## Calculated minimum optical phonon frequency and band gap across crystals that contain calcium

The table below lists the minimum optical phonon frequency and band gap of 12 crystals that contain calcium, all calculated with PBEsol in Quantum ESPRESSO.

| crystal | structure | min. optical phonon at Γ (cm⁻¹) | band gap (eV) |
|---|---|---|---|
| CaN2 | I4/mmm | 275.5 | 0.0 |
| RbCaInP2 | P-4m2 | 46.8 | 0.8 |
| SrCaO4 | I422 | 162.5 | 2.6 |
| Ca2ScTaO6 | P4/mmm | -134.8 | 2.0 |
| Ca2Pb | antifluorite | 127.5 | 0.6 |
| SrCa3O4 | C2/m | 139.0 | 3.4 |
| CaMoPb2O6 | Fm-3m | -200.5 | 1.7 |
| CaNi2As2 | I4/mmm | 40.3 | 0.0 |
| CaZn2SeS2 | Imm2 | 42.8 | 1.8 |
| CaCo2Ge2 | I4/mmm | 147.7 | 0.0 |
| Ca2HN | P-3m1 | 181.5 | 1.6 |
| Ca3AsI3 | Pm-3m | 23.4 | 1.2 |

The mean band gap reaches 2.4 eV in the 4 crystals that contain oxygen and 0.8 eV in the remaining crystals. This set of crystals reveals no clear connection between the minimum optical phonon frequency and the band gap. Calculations with PBEsol usually underestimate band gaps compared with measurement. Readers should treat any negative entry in the phonon table as an imaginary frequency. Its presence means that this arrangement of atoms is not a stable one.